Calculated mean nearest-neighbour distance, density and formation energy of crystals that contain selenium

The table lists the mean nearest-neighbour distance, density and formation energy of 14 crystals that contain selenium, calculated with SevenNet-l3i5 in SevenNet. The mean atomic mass in the table was obtained from the chemical formula and was not a result of the calculations.

```
crystal	mean atomic mass (u)	mean nearest-neighbour distance (Å)	density (g/cm³)	formation energy (eV/atom)
CaSeO4 (I4_1/a)	30.5	1.810	3.9	-1.63
Ca2TeSeO6 (Pm)	38.3	1.949	4.2	-1.87
TiZnSeC (R3m)	51.1	2.130	4.4	0.02
BeCdSeS (Pmm2)	58.1	2.305	4.5	-0.71
Al4P2TeSe (Fmm2)	47.1	2.447	3.6	-0.22
AlAuSe2 (P3m1)	95.5	2.486	6.1	-0.38
Zn6Te4SeS (P3)	84.5	2.518	5.2	-0.54
AlNi2Se2 (I4/mmm)	60.5	2.523	5.9	-0.09
PtMoSe4 (Cmmm)	101.2	2.533	7.4	-0.20
MnCd2SeS2 (P3m1)	70.5	2.545	4.5	-0.58
Cd4Se3S (Cm)	89.8	2.633	5.1	-0.63
Cd3TeSeS (Cm)	96.0	2.655	5.2	-0.56
BaSrTi2Se6 (P4/mmm)	79.5	2.733	5.1	-1.39
SnPbSe2 (R-3m)	121.0	3.056	6.9	-0.50
```

On the whole, the mean atomic mass and the mean nearest-neighbour distance rose together: crystals whose mean atomic mass was higher mostly also had a larger mean nearest-neighbour distance. Compared with MnCd2SeS2, AlAuSe2 had a higher mean atomic mass (95.5 u against 70.5 u) but a smaller mean nearest-neighbour distance (2.486 Å against 2.545 Å), contrary to the trend. The mean nearest-neighbour distance ranged from 1.810 Å for CaSeO4 to 3.056 Å for SnPbSe2.